**Crystals of three elements: shear modulus, Debye temperature, bulk modulus and mean nearest-neighbour distance**

optB88-vdW calculations in CP2K give the shear modulus, Debye temperature, bulk modulus and mean nearest-neighbour distance of the 16 crystals of three elements listed here.

```
crystal          structure  shear modulus (GPa)  elastic Debye temperature (K)  bulk modulus (GPa)  mean nearest-neighbour distance (Å)
LiAlS2                R-3m                   49                         569.77                64.2                                2.481
CdPb3Se4             Pm-3m                   25                         198.47                47.0                                3.087
CsRb3H4              Pm-3m                    9                         193.35                12.5                                3.039
CaSnO3    cubic perovskite                   85                         568.27               139.6                                2.204
ZrSiTe              P4/nmm                   39                         295.38                50.2                                2.808
AgAsN2               I-42d                   40                         348.26               118.6                                1.981
In2SbAs                R3m                   20                         199.24                40.8                                2.743
ZrSiS               P4/nmm                   89                         544.29               129.8                                2.621
KLaTe2                R-3m                   17                         186.22                27.0                                3.329
HgPbTe2               R-3m                   12                         125.10                40.4                                3.179
Ga2CdS4             spinel                   23                         280.66                72.6                                2.506
ZnGeP2               I-42d                   42                         392.04                71.9                                2.378
SiSnC2               P-4m2                  127                         674.63               159.0                                1.999
TaVMo                 P3m1                   64                         314.29               208.2                                2.686
Al3As2P              I-4m2                   44                         434.59                72.4                                2.439
CaCdAu2            Heusler                   18                         157.67                68.0                                3.033
```

The Debye temperature is highest for SiSnC2 and lowest for HgPbTe2, at 674.63 K and 125.10 K. As a rule, where the Debye temperature is higher, the shear modulus is higher too.

Compare LiAlS2 with ZrSiS: Debye temperature 569.77 K against 544.29 K, shear modulus 49 GPa against 89 GPa. The Debye temperature of LiAlS2 is higher, and still its shear modulus is lower. One more counterexample is given by CsRb3H4 and CaCdAu2. The Debye temperature of CsRb3H4, 193.35 K, is higher than the 157.67 K of CaCdAu2, yet the shear modulus of CsRb3H4, 9 GPa, is lower than the 18 GPa of CaCdAu2. The mean Debye temperature is 504.77 K among the 3 crystals that contain silicon and 305.23 K among the rest.